Point defects in crystals that contain magnesium: maximum atomic spin moment and maximum gap near the Fermi level

The maximum atomic spin moment and maximum gap near the Fermi level shown here for 8 point defects in crystals that contain magnesium come from PBEsol+D3(BJ) calculations run in SIESTA. Relaxation of the structures had been done with r2SCAN in advance.

```
crystal	crystal structure	defect	max. spin moment of an atom (μB)	max. gap near the Fermi level (eV)
MgZn5O6	C222	Zn vacancy (site 2 of 3), cell of 23 atoms	0.392	1.3
MgZnSe2	P3m1	Zn vacancy (site 3 of 3), cell of 35 atoms	0.446	1.5
MgZn2CdO4	R3m	Cd vacancy, cell of 31 atoms	0.526	0.7
Mg2Cd3Se4S	Imm2	As-doped, cell of 30 atoms	0.551	0.9
Mg4ZnO5	R-3m	Zn vacancy, cell of 39 atoms	0.236	3.8
MgSiO3	R3c	Si vacancy, cell of 39 atoms	0.500	5.3
Mg2SeS	R3m	Sb-doped, cell of 28 atoms	0.525	1.2
SrMg2N2	P4mm	12.5% Cu	0.222	0.6
```

- With 5.3 eV, the Si vacancy in MgSiO3 has the largest maximum gap near the Fermi level listed, while SrMg2N2 with 12.5% Cu has the smallest at 0.6 eV.
- There is no clear link between maximum atomic spin moment and maximum gap near the Fermi level among these crystals.
- Maximum gap near the Fermi level averages 2.8 eV among the 4 crystals that contain oxygen and 1.1 eV among the others.